Calculated refractive index, band gap, density and formation energy of crystals that contain oxygen

We calculate the refractive index, band gap, density and formation energy of 8 crystals that contain oxygen with r2SCAN, using the unnamed plane-wave code, and collect the results in the table below.

| crystal | structure | long-wavelength refractive index | band gap (eV) | density (g/cm³) | formation energy (eV/atom) |
|---|---|---|---|---|---|
| ZrSn2Pb3O9 | Pmm2 | 2.3 | 2.473 | 8.6 | -1.9461 |
| MgV2O6 | C2/m | 2.0 | 2.954 | 3.2 | -2.6576 |
| ScInO3 | Cm | 2.1 | 3.066 | 5.5 | -2.7610 |
| AlSbO3 | R3m | 2.2 | 3.618 | 5.7 | -2.2356 |
| HfO2 | Pnma | 2.3 | 3.975 | 11.8 | -3.6864 |
| NaNbO3 | C2/c | 1.9 | 4.167 | 3.9 | -2.6785 |
| LuYGa2O6 | Imm2 | 2.1 | 4.580 | 7.6 | -2.9250 |
| HfSiO4 | I4_1/amd | 1.9 | 5.997 | 6.9 | -3.4569 |

The density spans from 3.2 g/cm³ for MgV2O6 to 11.8 g/cm³ for HfO2. Sorting by density, we find that the refractive index mostly rises along with it. A case that does not fit is the comparison of HfSiO4 (density 6.9 g/cm³, refractive index 1.9) with ScInO3 (density 5.5 g/cm³, refractive index 2.1), where the higher density is accompanied by a lower refractive index.